We look at the volume per atom and formation energy of 14 crystals that contain nitrogen. The numbers are calculated, not measured. The method is r2SCAN, and the program is GPAW. Mean atomic mass needs no calculation of the crystal. The formula fixes it.

| crystal | structure | mean atomic mass (u) | volume per atom (Å³) | formation energy (eV/atom) |
|---|---|---|---|---|
| YSc5N6 | Pmmm | 33.14 | 11.9 | -2.119 |
| Sc2TaNbN4O2 | Amm2 | 45.18 | 16.2 | -2.073 |
| HfN | rock salt | 96.25 | 11.6 | -1.886 |
| ZrVN2 | R-3m | 42.55 | 10.4 | -1.467 |
| NbN | WC type | 53.46 | 10.8 | -1.348 |
| Hf3Nb5C2N6 | Amm2 | 69.25 | 11.3 | -1.330 |
| ZrTa5CN5 | P3m1 | 89.83 | 10.9 | -1.205 |
| ScInN2 | Amm2 | 46.95 | 12.0 | -1.012 |
| Al2PN | Pmc2_1 | 24.74 | 14.8 | -0.971 |
| Al3InP3N | Pmm2 | 37.84 | 18.5 | -0.628 |
| WMoN2 | Cc | 76.95 | 10.1 | -0.405 |
| Nb2SiN | P4/mmm | 56.98 | 13.9 | -0.219 |
| ZnGeN2 | R3m | 41.51 | 11.5 | -0.131 |
| In2Co6CN | Fm-3m | 60.93 | 11.3 | 0.025 |

The formation energy and the mean atomic mass show no clear relation in this table. Split the table into two groups. The 3 crystals that contain scandium average -1.735 eV/atom in formation energy. The rest average -0.870 eV/atom.

Not every crystal in this list is known to be makeable. Calculations of this kind do not settle that. A few exist only on paper.